**Films with (001) faces: mean nearest-neighbour distance and net spin moment per atom**

In this exercise we work with 12 films with (001) faces, whose mean nearest-neighbour distance and net spin moment per atom were computed at the PBEsol level in GPAW 26.7.0.

| crystal | crystal structure | film | mean nearest-neighbour distance (Å) | net moment per atom (μB) |
|---|---|---|---|---|
| Fe(001) | fcc | 3.6 Å | 2.4188 | 2.663 |
| FeCo(001) | P2/c | 3.4 Å | 2.2661 | 2.311 |
| Cr3Se4(001) | C2/m | 11.2 Å | 2.4354 | 1.388 |
| MnGa(001) | P2_13 | 4.7 Å | 2.4537 | 1.250 |
| Co3Ru2(001) | – | 9 Å, Ru at the surface | 2.4549 | 0.881 |
| CeTe(001) | rock salt | 6.2 Å | 3.1325 | 0.562 |
| VCr2O6(001) | P4_2/mnm | 4.3 Å | 1.8034 | 0.556 |
| ZrHfCu(001) | – | 11 Å, Hf at the surface | 2.7644 | 0.309 |
| Ga3Fe(001) | P4_2/mnm | 6.5 Å | 2.3808 | 0.250 |
| V4GaS8(001) | F-43m | 4.8 Å | 2.2771 | 0.231 |
| VO2(001) | P4_2/mnm | 7.0 Å | 1.8247 | 0.200 |
| Rb2CuBr2Cl2(001) | Cmce | 3.6 Å | 2.5600 | 0.143 |

Plotted against each other, mean nearest-neighbour distance and net spin moment per atom would show no clear trend in this table.